# Table of formation energy, minimum direct gap, effective electron mass and volume per atom for crystals of space group Cm

The following table gathers 10 crystals of space group Cm, together with their formation energy, minimum direct gap, effective electron mass and volume per atom as calculated at the PBE level in VASP.

```json
[
  {"crystal": "ZnGeSn2O4", "formation energy (eV/atom)": -1.204, "minimum direct gap (eV)": 1.8, "electron mass (mₑ)": 0.516, "volume per atom (Å³)": 17.099},
  {"crystal": "GaIn2P3", "formation energy (eV/atom)": -0.269, "minimum direct gap (eV)": 0.7, "electron mass (mₑ)": 0.062, "volume per atom (Å³)": 24.481},
  {"crystal": "Al4SbAs3", "formation energy (eV/atom)": -0.384, "minimum direct gap (eV)": 1.0, "electron mass (mₑ)": 0.107, "volume per atom (Å³)": 25.115},
  {"crystal": "RbKAu6S4", "formation energy (eV/atom)": -0.333, "minimum direct gap (eV)": 1.4, "electron mass (mₑ)": 0.373, "volume per atom (Å³)": 29.052},
  {"crystal": "Mg2In2CdSiO8", "formation energy (eV/atom)": -2.020, "minimum direct gap (eV)": 1.4, "electron mass (mₑ)": 0.265, "volume per atom (Å³)": 12.393},
  {"crystal": "BaMgBr2F2", "formation energy (eV/atom)": -2.798, "minimum direct gap (eV)": 4.2, "electron mass (mₑ)": 0.482, "volume per atom (Å³)": 24.244},
  {"crystal": "LuNb2AlO8", "formation energy (eV/atom)": -2.927, "minimum direct gap (eV)": 3.4, "electron mass (mₑ)": 1.275, "volume per atom (Å³)": 13.679},
  {"crystal": "Al3Ga2As3P2", "formation energy (eV/atom)": -0.470, "minimum direct gap (eV)": 1.5, "electron mass (mₑ)": 0.263, "volume per atom (Å³)": 22.464},
  {"crystal": "Lu2HfSiO7", "formation energy (eV/atom)": -3.329, "minimum direct gap (eV)": 4.5, "electron mass (mₑ)": 0.446, "volume per atom (Å³)": 14.441},
  {"crystal": "AlGaIn3P5", "formation energy (eV/atom)": -0.334, "minimum direct gap (eV)": 1.0, "electron mass (mₑ)": 0.085, "volume per atom (Å³)": 24.026}
]
```

The volume per atom is largest for RbKAu6S4, at 29.052 Å³, and smallest for Mg2In2CdSiO8, at 12.393 Å³. There is a general tendency in the table for the volume per atom to increase as the formation energy increases. You can see an exception in ZnGeSn2O4 and BaMgBr2F2: ZnGeSn2O4 has the higher formation energy of the two, -1.204 eV/atom compared with -2.798 eV/atom, and still its volume per atom (17.099 Å³) is smaller than that of BaMgBr2F2 (24.244 Å³). If we split the table into the 4 crystals that contain oxygen and the remaining ones, the mean volume per atom is 14.403 Å³ for the first group and 24.897 Å³ for the second.